Mean nearest-neighbour distance and surface energy of films that contain silicon

This table covers 18 films that contain silicon. Its columns give the mean nearest-neighbour distance and surface energy. The numbers come from PET-MAD-S 1.6 calculations run in UPET.

| crystal | crystal structure | film | mean nearest-neighbour distance (Å) | surface energy (J/m²) |
|---|---|---|---|---|
| SiC2(11-20) | P3m1 | 7.3 Å | 1.66 | 2.346 |
| MgSiN2(110) | I-42d | 4.9 Å | 1.76 | 2.211 |
| ZnSiN2(010) | Pna2_1 | 9.5 Å | 1.77 | 2.151 |
| VSiC2(11-20) | P3m1 | 6.2 Å | 1.84 | 2.399 |
| SnGeSiC(11-20) | R3m | 3.8 Å | 2.00 | 0.974 |
| SiP2(001) | Pa-3 | 11.4 Å | 2.21 | 0.579 |
| Ru2SiGe(001) | P2_1 | 9.5 Å | 2.39 | 2.340 |
| Pd2Si(10-10) | P-62m | 11.2 Å | 2.42 | 1.623 |
| Pd2SiGe(010) | Pmc2_1 | 18.5 Å | 2.45 | 1.526 |
| TiMoSi2(100) | Pmn2_1 | 3.9 Å | 2.50 | 1.979 |
| ZrTiSi2(100) | Pmn2_1 | 3.7 Å | 2.51 | 1.931 |
| Cd3Os4Si3(100) | C2/m | 21.0 Å | 2.52 | 1.293 |
| CaSi2(11-20) | R-3m | 3.8 Å | 2.52 | 0.866 |
| HfSi(100) | Pnma | 3.5 Å | 2.54 | 2.582 |
| HfPdSi(001) | Pnma | 15.0 Å | 2.55 | 2.540 |
| TaSi2(0001) | P6_222 | 11.0 Å | 2.56 | 2.253 |
| Ti2SiGe(100) | C2/m | 4.3 Å | 2.59 | 1.072 |
| TiSi(100) | Cmmm | 3.6 Å | 2.60 | 1.734 |

We looked for a connection between the mean nearest-neighbour distance and the surface energy. In this table, none is clearly visible. Which crystal has the highest surface energy? The answer is HfSi(100), with 2.582 J/m². The lowest surface energy is found for SiP2(001), with 0.579 J/m².